# Calculated surface energy and mean nearest-neighbour distance of films with (100) faces

The surface energy and mean nearest-neighbour distance given here for 12 films with (100) faces come from MACE-MPA-0 calculations in MACE.

| crystal | crystal structure | film | surface energy (J/m²) | mean nearest-neighbour distance (Å) |
|---|---|---|---|---|
| MgNiF4(100) | Cmmm | 6.6 Å | 0.720 | 1.9597 |
| Sr2Cu3O5(100) | Cmmm | 3.9 Å | 0.880 | 2.0151 |
| MnFeGe4(100) | I422 | 8.9 Å | 1.118 | 2.4698 |
| MgNb2S4(100) | Pnnm | 5.7 Å | 1.132 | 2.4310 |
| CaMn2Ge2(100) | I4/mmm | 7.9 Å | 1.234 | 2.5428 |
| PtSi(100) | Pnma | 5.6 Å | 1.424 | 2.3874 |
| GeO2(100) | Pbcn | 8.8 Å | 1.449 | 1.8557 |
| ZnSiN2(100) | Pna2_1 | 5.2 Å | 1.679 | 1.7356 |
| OsO2(100) | rutile | 6.7 Å | 1.708 | 1.9479 |
| Nb2CN(100) | Imm2 | 8.9 Å | 2.128 | 2.1536 |
| WP(100) | Pnma | 11.4 Å | 2.316 | 2.4715 |
| WMo4(100) | C2/m | 12.9 Å | 3.154 | 2.6810 |

WMo4(100) has the highest surface energy in the table (3.154 J/m²), MgNiF4(100) the lowest surface energy (0.720 J/m²). In this table, the surface energy does not follow the mean nearest-neighbour distance in any clear way. For MnFeGe4(100) the mean nearest-neighbour distance is 2.4698 Å and the surface energy is 1.118 J/m². For WP(100) they are 2.4715 Å and 2.316 J/m², so only the surface energy differs clearly.